Below are the gap between filled and empty levels and change in volume per atom of 17 point defects in crystals that contain oxygen. All values were calculated with r2SCAN+rVV10 using VASP.

| crystal | crystal structure | defect | gap between filled and empty levels (eV) | change in volume (%) |
|---|---|---|---|---|
| Mg3Zn5O8 | Pm | F-doped, cell of 32 atoms | 0.0 | 1.99 |
| SrBi2O4 | C2/m | Cd-doped, cell of 28 atoms | 0.8 | -1.05 |
| MgZnO2 | Cm | 25% La, −2% biaxial strain in the (10-10) plane | 0.0 | 8.71 |
| Sc2Ti2O7 | C2/m | 25% Pb | 0.1 | 3.39 |
| SrZrO3 | Pnma | 25% Na | 0.0 | -0.66 |
| CdH2O2 | P-3m1 | Sb-doped, cell of 45 atoms | 0.0 | 2.54 |
| BaZrO3 | cubic perovskite | In-doped, cell of 40 atoms | 0.0 | 0.45 |
| MoO3 | P2_1/m | 16.7% F | 0.0 | -0.16 |
| HgO | P3_221 | 16.7% Co | 0.0 | -6.70 |
| ZrO2 | P4_2/nmc | Y-doped, cell of 24 atoms | 0.0 | 2.01 |
| NiH2O2 | P-3m1 | Cu-doped, cell of 45 atoms | 0.0 | 0.11 |
| CaSb2O6 | P-31m | 16.7% N | 1.8 | 2.06 |
| SnO | Pmn2_1 | 25% Bi | 0.0 | -4.50 |
| Bi2TeO2 | I4/mmm | 25% Sb | 0.2 | -1.27 |
| SrHfO3 | Imma | Bi-doped, cell of 30 atoms | 0.0 | 0.90 |
| Ba2ZrHfO6 | Fm-3m | 25% V | 0.8 | -1.93 |
| ZrTi2Pb3O9 | Pmm2 | Sb-doped, cell of 30 atoms | 0.0 | -1.20 |

With 8.71 %, MgZnO2 with 25% La has the largest change in volume per atom listed, while HgO with 16.7% Co has the smallest at -6.70 %. Across the table, knowing the change in volume per atom of a crystal says little about its gap between filled and empty levels.